For 15 crystals that contain selenium, the minimum direct gaps given below were obtained from G0W0@r2SCAN calculations performed with VASP 6.6.1. All structures used here were relaxed beforehand with r2SCAN+D3(BJ). Only the mean atomic mass is taken directly from the formula rather than from the calculations.

\begin{tabular}{lrrr}
\hline
crystal & structure & minimum direct gap (eV) & mean atomic mass (u) \\
\hline
In2TeSe & R3m & 0.931 & 109.05 \\
In2TeSe & P-3m1 & 1.042 & 109.05 \\
InSe & P6\_3mc & 1.331 & 96.90 \\
Ga2TeSe & R3m & 1.448 & 86.50 \\
AlIn7Se8 & Cm & 1.520 & 91.41 \\
Ga2TeSe & P-3m1 & 1.591 & 86.50 \\
Zr2Sn2SeS7 & P3m1 & 2.176 & 60.27 \\
GaSe & P6\_3mc & 2.221 & 74.35 \\
Zr3SeS5 & R3 & 2.253 & 56.99 \\
Hf2Sn2SeS7 & P3m1 & 2.263 & 74.82 \\
Sn3SeS5 & R3 & 2.460 & 66.16 \\
Al2TeSe & R3m & 2.523 & 65.13 \\
Al2TeSe & P-3m1 & 2.660 & 65.13 \\
GaInSeS2 & Cmc2\_1 & 2.741 & 65.53 \\
AlSe & P6\_3mc & 3.471 & 52.98 \\
\hline
\end{tabular}

The mean atomic mass tends to be lower where the minimum direct gap is larger, although the trend is not strict. One departure from the trend involves Sn3SeS5 and Zr2Sn2SeS7: Sn3SeS5 has the larger minimum direct gap of the two (2.460 eV versus 2.176 eV) but the higher mean atomic mass (66.16 u versus 60.27 u). The minimum direct gap decreases with each step down the group, as seen in the series Al2TeSe (R3m) 2.523 eV, Ga2TeSe (R3m) 1.448 eV, In2TeSe (R3m) 0.931 eV.